Calculated density and band gap of crystals of space group I-42d

Using VASP 6.6.1 and r2SCAN, we calculated the density and band gap for 10 crystals of space group I-42d, and the table shows the results.

| crystal | density (g/cm³) | band gap (eV) |
|---|---|---|
| ZnGaAs2 | 5.3 | 0.0 |
| CdGeAs2 | 5.5 | 0.1 |
| AgInTe2 | 5.8 | 0.5 |
| GaCuSe2 | 5.5 | 0.6 |
| Ga2SbAs | 5.4 | 0.6 |
| ZnSnP2 | 4.5 | 1.2 |
| ZnGeP2 | 4.2 | 1.5 |
| CdSiP2 | 4.0 | 1.6 |
| SiS2 | 2.3 | 3.6 |
| SiO2 | 2.2 | 6.5 |

Here density and band gap pull in opposite directions. Where the density is higher, the band gap is usually smaller. GaCuSe2 and ZnGaAs2 go against this trend. GaCuSe2 has the higher density (5.5 g/cm³ against 5.3 g/cm³), yet its band gap is larger, at 0.6 eV against 0.0 eV.

On average, the density is 2.8 g/cm³ for the 3 crystals that contain silicon and 5.2 g/cm³ for the others. AgInTe2 has the highest density in the table, at 5.8 g/cm³, and SiO2 the lowest, at 2.2 g/cm³.